This table holds calculated maximum atomic spin moment and ionisation energy for 10 films with (11-20) faces. The method is PBE, and the program is Quantum ESPRESSO 7.5.

```json
[
  {"crystal": "TiInAs2(11-20)", "crystal structure": "P3m1", "film": "6.3 Å", "max. spin moment of an atom (μB)": 0.5, "ionisation energy (eV)": 4.9},
  {"crystal": "MgNiO2(11-20)", "crystal structure": "R-3m", "film": "4.5 Å", "max. spin moment of an atom (μB)": 1.1, "ionisation energy (eV)": 3.9},
  {"crystal": "NiAs2O6(11-20)", "crystal structure": "P-31m", "film": "9.7 Å", "max. spin moment of an atom (μB)": 1.6, "ionisation energy (eV)": 6.8},
  {"crystal": "BaMnO3(11-20)", "crystal structure": "P6_3/mmc", "film": "5.8 Å", "max. spin moment of an atom (μB)": 2.4, "ionisation energy (eV)": 4.1},
  {"crystal": "CrAgS2(11-20)", "crystal structure": "R3m", "film": "7.1 Å", "max. spin moment of an atom (μB)": 2.7, "ionisation energy (eV)": 4.9},
  {"crystal": "NaCrSeS(11-20)", "crystal structure": "R3m", "film": "7.4 Å", "max. spin moment of an atom (μB)": 2.7, "ionisation energy (eV)": 4.1},
  {"crystal": "NaFeO2(11-20)", "crystal structure": "R-3m", "film": "9.2 Å", "max. spin moment of an atom (μB)": 3.6, "ionisation energy (eV)": 3.5},
  {"crystal": "Rb2LiFeF6(11-20)", "crystal structure": "P-3m1", "film": "9.1 Å", "max. spin moment of an atom (μB)": 3.9, "ionisation energy (eV)": 5.8},
  {"crystal": "Mn2TeS(11-20)", "crystal structure": "R3m", "film": "4.2 Å", "max. spin moment of an atom (μB)": 4.1, "ionisation energy (eV)": 4.5},
  {"crystal": "MnCdTe2(11-20)", "crystal structure": "P-3m1", "film": "4.2 Å", "max. spin moment of an atom (μB)": 4.4, "ionisation energy (eV)": 5.2}
]
```

The maximum atomic spin moment ranges from 0.5 μB for TiInAs2(11-20) up to 4.4 μB for MnCdTe2(11-20). No clear link between the ionisation energy and the maximum atomic spin moment shows up in these rows. Split the table: 3 crystals contain manganese. Their mean maximum atomic spin moment is 3.6 μB, against 2.3 μB for the rest.